## Crystals of two elements: calculated bulk moduli

For 15 crystals of two elements, the bulk moduli given below were computed with the unnamed plane-wave code at the r2SCAN+SOC level. The mean atomic mass listed in the table is derived from the composition rather than from the calculations.

```
crystal	structure	bulk modulus (GPa)	mean atomic mass (u)
TlI	CsCl type	20	166
LaTe	rock salt	58	133
AuZn	CsCl type	139	131
LaSe	rock salt	72	109
LuN	rock salt	186	94
NiSb	NiAs type	124	90
AuAl2	fluorite	121	84
PtAl2	fluorite	143	83
HgF2	fluorite	106	80
AlSb	zinc blende	56	74
K2Te	antifluorite	14	69
InN	wurtzite	140	64
InN	zinc blende	140	64
Na2Te	antifluorite	21	58
BaAl4	I4/mmm	54	49
```

The bulk modulus ranges from 14 GPa for K2Te to 186 GPa for LuN. Within this table, no clear relation between the mean atomic mass and the bulk modulus is apparent. The mean atomic mass of LaTe (133 u) is close to that of AuZn (131 u), whereas their bulk modulus values, 58 GPa and 139 GPa, are distinctly different.